Here we collect calculated values of the density, volume per atom and density of states near the Fermi level for 10 crystals of four elements. Every value comes from PBE calculations run in VASP 6.6.1.

```
crystal	density (g/cm³)	volume per atom (Å³)	DOS within 0.2 eV of the Fermi level (states/eV per atom)
Mn2Cd2AsP (P4mm)	6.9	17.783	0.7
CoNiPd2Ge4 (Pm)	8.6	14.966	0.3
ZrHf3As3C (Amm2)	9.8	18.233	0.4
BaSrRu2O6 (P4/mmm)	6.7	12.886	0.5
Y2PTe2Se (P-3m1)	5.8	25.886	1.2
Ga3InSbN3 (Pmm2)	6.3	16.054	0.1
SnPbSbP (R3m)	5.9	33.742	0.4
InNi3AgBi (P-6m2)	10.2	16.570	0.6
ZnPb3Te2S2 (P4/mmm)	7.2	29.206	0.3
CaV2PbO6 (P4/mmm)	6.5	11.439	0.3
```

Across the table, the volume per atom does not follow the density in any clear way. Density is the mean atomic mass divided by the volume per atom. With the mass in u and the volume in Å³, multiplying by 1.6605 gives g/cm³. If we separate out the 3 crystals that contain phosphorus, their mean density comes to 6.2 g/cm³, compared with 7.9 g/cm³ for the rest. The density ranges from 5.8 g/cm³ for Y2PTe2Se up to 10.2 g/cm³ for InNi3AgBi.